**Calculated ionisation energy and band gap of single layers**

For 9 single layers, the ionisation energy and band gap were calculated with r2SCAN using the unnamed plane-wave code, and the values are given below. Relaxation of the crystal structures was carried out earlier with r2SCAN+D3(BJ).

```
crystal     ionisation energy (eV)  band gap (eV)
WS2                           5.93           1.97
Nb3ReSe8                      5.54           0.20
Sn3TeSe8                      5.75           0.58
ScSiSe3                       6.49           1.63
InTe                          5.66           1.95
Zr3Hf2S10                     6.75           1.54
ZrHfTeS3                      5.23           0.17
ZrHf2Te2S4                    5.85           0.83
HfTiSe4                       5.57           0.19
```

The band gap ranges from 0.17 eV for ZrHfTeS3 to 1.97 eV for WS2. Where the ionisation energy is higher, the band gap is mostly larger too. This tendency is not followed by Zr3Hf2S10 and WS2. Although Zr3Hf2S10 has the higher ionisation energy (6.75 eV, compared with 5.93 eV for WS2), its band gap of 1.54 eV is smaller than the 1.97 eV of WS2.